Each row gives electron affinity, ionisation energy and minimum direct gap for one of 13 films that contain aluminium. The numbers were calculated with LDA, using Quantum ESPRESSO 7.5. Structure relaxation was done separately, with r2SCAN.

```
crystal	crystal structure	film	electron affinity (eV)	ionisation energy (eV)	minimum direct gap (eV)
AlInSbP(11-20)	R3m	10.7 Å	4.479	5.2	0.73
AlBN2(010)	Cm	6.7 Å	3.227	5.3	2.07
ScAl2InN4(11-20)	P3m1	8.3 Å	3.625	5.1	1.44
Al3As2P(010)	Imm2	11.9 Å	4.528	5.6	1.51
Al2GaAs3(010)	Imm2	12.2 Å	4.325	5.3	1.40
TaAlO4(001)	P2/c	7.3 Å	4.012	6.9	2.93
Al2Ge2O7(001)	C2/c	13.7 Å	4.722	8.1	3.39
AlIn2SbP2(010)	Imm2	10.7 Å	4.413	4.8	0.49
Al2CO(11-20)	P-6m2	8.6 Å	3.080	5.3	2.48
Al3Ga2As5(11-20)	R3m	8.0 Å	4.346	5.4	1.46
InAlN2(11-20)	R3m	9.9 Å	4.623	5.5	0.97
Al3AsPN(11-20)	P3m1	3.7 Å	4.119	5.7	1.61
AlInAsP(11-20)	P3m1	8.2 Å	4.056	5.6	1.59
```

Al2Ge2O7(001) has the highest ionisation energy here (8.1 eV). AlIn2SbP2(010) has the lowest (4.8 eV). The minimum direct gap tends to follow the ionisation energy. Higher values of one mostly come with higher values of the other. Al3As2P(010) breaks the pattern when set beside Al2CO(11-20). Its ionisation energy is higher (5.6 eV against 5.3 eV). Its minimum direct gap, however, is smaller (1.51 eV against 2.48 eV). AlInSbP(11-20) and AlBN2(010) have nearly the same ionisation energy, 5.2 eV and 5.3 eV. Their minimum direct gap differs clearly: 0.73 eV against 2.07 eV. The mean ionisation energy is 6.8 eV for the 3 crystals that contain oxygen. It is 5.3 eV for all other entries.